The table lists the Poisson's ratio, elastic constant C13 and Debye temperature of 14 crystals that contain sulfur, calculated with PBE in CP2K 2026.2.

| crystal | structure | Poisson's ratio | C13 (GPa) | elastic Debye temperature (K) |
|---|---|---|---|---|
| Ge3Se2S | I4/mmm | 0.2380 | 9.07 | 318.99 |
| ScGaAu2S4 | P-3m1 | 0.3580 | 51.52 | 222.00 |
| ZrHfS4 | I-4m2 | 0.2619 | 23.76 | 293.96 |
| LiGaS2 | R-3m | 0.2257 | 19.51 | 426.97 |
| LiSbS2 | R-3m | 0.2394 | 21.84 | 323.99 |
| NaSbS2 | R-3m | 0.2403 | 24.56 | 312.81 |
| SnPb3S4 | P4/mmm | 0.2568 | 14.51 | 233.33 |
| LiYS2 | R-3m | 0.2428 | 20.79 | 366.81 |
| Pb7Se3S4 | R-3m | 0.2516 | 37.12 | 215.52 |
| PdS | P4_2/mmc | 0.4023 | 91.36 | 233.72 |
| CdZnS2 | P3m1 | 0.3328 | 39.45 | 264.80 |
| CdPtS2 | P4/mmm | 0.3367 | 44.94 | 265.85 |
| Hf2SN2 | P6_3/mmc | 0.3065 | 98.82 | 383.69 |
| InPS4 | I-4 | 0.2361 | 16.48 | 221.91 |

In most cases, where the elastic constant C13 is higher, the Poisson's ratio is higher too. Compare LiSbS2 and SnPb3S4: the first has the higher elastic constant C13, 21.84 GPa against 14.51 GPa, but its Poisson's ratio is lower, 0.2394 against 0.2568. The elastic constant C13 ranges from 9.07 GPa for Ge3Se2S to 98.82 GPa for Hf2SN2.